**Table of distance to the site's neighbours and change in volume per atom for point defects in crystals that contain tin**

For 9 point defects in crystals that contain tin, the distance to the site's neighbours and change in volume per atom were calculated with PET-MAD-S 1.6, using UPET, and are summarised in the table.

```
crystal    crystal structure                      defect  mean distance to neighbours (Å)  change in volume (%)
Li2Sn5                P4/mbm  In-doped, cell of 28 atoms                            3.252                 2.520
SnPb6S7                 R-3m                     4.76% P                            2.868                -0.112
Si4SnC5                 P3m1                       20% N                            1.925                -1.844
GeSn             zinc blende                      25% As                            2.730                 2.166
LaNiAuSn2               Cmme  As-doped, cell of 30 atoms                            2.651                -1.192
CdSnP2                   R3m  Ag-doped, cell of 28 atoms                            2.447                -1.169
SnPbTeSe                 R3m                      25% Cl                            3.182                 2.450
SnGeSiC                   Pm                     8.33% B                            2.134                 0.669
CuSn2Sb3                  Cc  Ga-doped, cell of 36 atoms                            2.691                -1.391
```

The distance to the site's neighbours and the change in volume per atom tend to rise together, with a larger distance to the site's neighbours usually accompanied by a larger change in volume per atom. One departure from this is found for Ga-doped CuSn2Sb3 compared with SnGeSiC with 8.33% B. The distance to the site's neighbours is larger for Ga-doped CuSn2Sb3 (2.691 Å against 2.134 Å), but the change in volume per atom is smaller (-1.391 % against 0.669 %). At the ends of the range of the distance to the site's neighbours stand In-doped Li2Sn5 (3.252 Å) and Si4SnC5 with 20% N (1.925 Å). For GeSn with 25% As (2.730 Å) and Ga-doped CuSn2Sb3 (2.691 Å), the distance to the site's neighbours is nearly the same, whereas the change in volume per atom is 2.166 % for the former and -1.391 % for the latter.